## Mean nearest-neighbour distance and elastic constant C11 for crystals of space group R3m

Set: 7 crystals of space group R3m. Quantities: mean nearest-neighbour distance and elastic constant C11. Source: PBEsol calculations in the unnamed code.

```
crystal     mean nearest-neighbour distance (Å)  C11 (GPa)
Zn5Cd2Te7                                 2.651      73.90
CdSnAsP                                   2.530      95.78
Al7Sb2As4P                                2.468     121.23
Al4SbAs2P                                 2.451     125.06
Ga4SbAsP2                                 2.409      91.67
Ti7TaC4                                   2.088     280.32
TiAlCN                                    2.069     512.32
```

In most cases, where the mean nearest-neighbour distance is larger, the elastic constant C11 is lower. The trend fails for Al7Sb2As4P against Ga4SbAsP2. Mean nearest-neighbour distance: 2.468 Å and 2.409 Å. Elastic constant C11: 121.23 GPa and 91.67 GPa. The elastic constant C11 of Al7Sb2As4P is higher despite the larger mean nearest-neighbour distance. Of all entries, Zn5Cd2Te7 shows the largest mean nearest-neighbour distance, 2.651 Å. At the other end is TiAlCN, with 2.069 Å. Mean nearest-neighbour distance: 2.088 Å for Ti7TaC4, 2.069 Å for TiAlCN. Elastic constant C11: 280.32 GPa and 512.32 GPa. Close in the first, clearly apart in the second.